## Electron–phonon coupling constant and minimum optical phonon frequency of crystals that contain molybdenum

The table lists the electron–phonon coupling constant and minimum optical phonon frequency of 11 crystals that contain molybdenum. All values were calculated with PBEsol in the unnamed code.

| crystal | structure | electron–phonon coupling λ | min. optical phonon at Γ (cm⁻¹) |
|---|---|---|---|
| NbMo2 | P-3m1 | 0.275 | 204 |
| Mo2AsN | P-6m2 | 0.677 | 179 |
| VW2MoC4 | Pmm2 | 0.387 | 173 |
| RuW2MoC4 | Pmm2 | 0.360 | 166 |
| WMoSiGe | P3m1 | 0.218 | 162 |
| AlMo3 | Immm | 0.562 | 160 |
| W2MoC3 | P-6m2 | 0.161 | 153 |
| Ti3Mo2 | R-3m | 0.753 | 152 |
| HfTaMo4 | Cmmm | 0.222 | 141 |
| Nb5MoN6 | P-6m2 | 0.323 | 85 |
| Ta2WMoP4 | Pmm2 | 0.280 | 74 |

The minimum optical phonon frequency and the electron–phonon coupling constant show no clear relation in this table. Mean electron–phonon coupling constant of the 5 crystals that contain tungsten: 0.281. Mean electron–phonon coupling constant of the others: 0.469. The minimum optical phonon frequency of W2MoC3 is 153 cm⁻¹, that of Ti3Mo2 is 152 cm⁻¹. These are almost equal. The electron–phonon coupling constant, however, is 0.161 for W2MoC3 and 0.753 for Ti3Mo2. The largest value of the electron–phonon coupling constant is 0.753, for Ti3Mo2. The smallest is 0.161, for W2MoC3.